# Work function and surface energy of films that contain nitrogen

The table covers 11 films that contain nitrogen. Its columns give the work function and surface energy, computed with PBE in SIESTA.

| crystal | crystal structure | film | work function (eV) | surface energy (J/m²) |
|---|---|---|---|---|
| Sc2Al3GaN6(100) | C2/m | 4.5 Å | 3.2 | 2.838 |
| ZrHfN2(11-20) | P-6m2 | 7.9 Å | 3.2 | 2.629 |
| ZrHf3N4(100) | Imm2 | 6.3 Å | 3.3 | 2.598 |
| NbN(10-10) | NiAs type | 7.7 Å | 3.1 | 2.287 |
| NbMnN(110) | I4_1md | 4.5 Å | 3.1 | 2.066 |
| W2MoN3(010) | Cm | 8.6 Å | 4.2 | 1.925 |
| Nb4CN2(100) | I4/mmm | 11.1 Å | 3.1 | 1.660 |
| Zr2HfN3(010) | Pmmn | 9.2 Å | 1.9 | 1.542 |
| TiNbN2(11-20) | P3m1 | 4.8 Å | 3.2 | 1.351 |
| Sr2N(11-20) | R-3m | 9.6 Å | 0.8 | 0.804 |
| ScV2BrN2(11-20) | P-6m2 | 6.2 Å | 3.4 | 0.681 |

Do not look for a pattern between surface energy and work function here. The table shows none. Of all the crystals here, W2MoN3(010) has the largest work function: 4.2 eV. At the other end sits Sr2N(11-20), with 0.8 eV.